Below are 11 sheets that contain oxygen. The ionisation energy and minimum direct gap shown for them are PBE results from VASP 6.6.1. One point on the geometry. The structures come from an earlier relaxation with PBEsol.

```
crystal   ionisation energy (eV)  minimum direct gap (eV)
AlClO                       7.85                    6.199
SnSO4                       7.98                    4.470
AlHO2                       5.72                    4.271
ZnWO4                       7.60                    3.779
GeSnO4                      8.42                    3.198
ZnTeO4                      8.08                    2.433
ZnSeO4                      7.94                    2.071
SbBrO                       6.36                    1.901
W2MoO6                      6.41                    1.756
Zn2In2O5                    8.03                    1.545
In2Cd2O5                    7.70                    1.030
```

Put the ionisation energy next to the minimum direct gap. No clear pattern shows up in this set. AlClO has the largest minimum direct gap here, 6.199 eV. In2Cd2O5 has the smallest, 1.030 eV. ZnWO4 and In2Cd2O5 almost match in ionisation energy: 7.60 eV against 7.70 eV. In minimum direct gap they differ clearly: 3.779 eV against 1.030 eV.